## Electron affinity, ionisation energy and minimum direct gap of sheets that contain selenium, a worked exercise

Here 12 sheets that contain selenium are set out with their electron affinity, ionisation energy and minimum direct gap. None of these figures is measured: each was computed with r2SCAN in VASP 6.6.1. Before these calculations were made, each structure was relaxed using r2SCAN+D3(BJ).

| crystal | form | electron affinity (eV) | ionisation energy (eV) | minimum direct gap (eV) |
|---|---|---|---|---|
| In4Se3S | 2 layers | 4.4 | 5.99 | 1.63 |
| ZrHf4Se10 | single layer | 5.0 | 5.91 | 1.60 |
| GeAsSe | 2 layers | 3.8 | 5.89 | 2.14 |
| Bi2TeSe2 | turned 180°, Se over Te | 4.7 | 5.84 | 1.16 |
| GaIn2Se3 | 2 layers | 4.2 | 5.83 | 1.67 |
| PtSeS | 2 layers | 4.7 | 5.61 | 1.35 |
| Ga4TeSe3 | 2 layers | 3.7 | 5.40 | 1.73 |
| Pt2Se3S | 2 layers | 4.7 | 5.35 | 1.02 |
| GaSe | 2 layers | 3.6 | 5.34 | 2.24 |
| Bi2Te2Se | 3 layers | 4.6 | 5.28 | 0.71 |
| AlSe | 2 layers | 3.4 | 5.20 | 2.80 |
| Sb4Te5Se | single layer | 4.3 | 5.01 | 0.99 |

Looking down the electron affinity column, the values run from 3.4 eV for AlSe up to 5.0 eV for ZrHf4Se10. As a general tendency, where the minimum direct gap is larger, the electron affinity is smaller. Compare ZrHf4Se10 with Bi2Te2Se. The minimum direct gap of ZrHf4Se10 is larger (1.60 eV against 0.71 eV), while its electron affinity is larger (5.0 eV against 4.6 eV).